The table lists the distance to the site's neighbours and change in volume per atom of 16 carbon-doped crystals, as calculated at the PBEsol level with VASP 6.6.1.

\begin{tabular}{lrrrr}
\hline
crystal & crystal structure & defect & mean distance to neighbours (Å) & change in volume (\%) \\
\hline
AlBPN & R3m & C-doped, cell of 28 atoms & 1.586 & 0.8 \\
B6PN5 & R3 & C-doped, cell of 48 atoms & 1.616 & 0.3 \\
ZnSiN2 & R3m & C-doped, −1.2\% biaxial strain in the (0001) plane, cell of 28 atoms & 1.729 & 0.6 \\
Si2GeN4 & Imma & C-doped, cell of 28 atoms & 1.938 & 1.1 \\
Al2InN3 & P3m1 & C-doped, cell of 36 atoms & 2.059 & 0.5 \\
Ni2B & I4/mcm & C-doped, cell of 24 atoms & 2.107 & -0.2 \\
Mn2B & I4/mcm & C-doped, cell of 24 atoms & 2.115 & -0.5 \\
Ti3Zn3N & Fd-3m & C-doped, cell of 28 atoms & 2.123 & 0.6 \\
RhB & NiAs type & C-doped, cell of 32 atoms & 2.148 & -0.1 \\
TaNb2N3 & Cmcm & C-doped, cell of 24 atoms & 2.190 & 0.3 \\
Zr3TiN4 & P4/mmm & C-doped, cell of 32 atoms & 2.232 & 0.5 \\
Sc3ZrN4 & Pm-3m & C-doped, cell of 32 atoms & 2.249 & 0.6 \\
YSc3AlN5 & Cm & C-doped, cell of 30 atoms & 2.304 & 0.7 \\
YSc2N3 & Immm & C-doped, cell of 30 atoms & 2.334 & 0.7 \\
YScN2 & P4/mmm & C-doped, cell of 32 atoms & 2.364 & 0.7 \\
Mg2AsH & P4/mmm & C-doped, cell of 32 atoms & 2.514 & -3.2 \\
\hline
\end{tabular}

The extremes of the distance to the site's neighbours are given by C-doped Mg2AsH with 2.514 Å at the upper end and by C-doped AlBPN with 1.586 Å at the lower end. No systematic dependence of the change in volume per atom on the distance to the site's neighbours can be discerned from these data. The mean distance to the site's neighbours is 2.334 Å for the 3 crystals that contain yttrium and 2.047 Å for those that do not.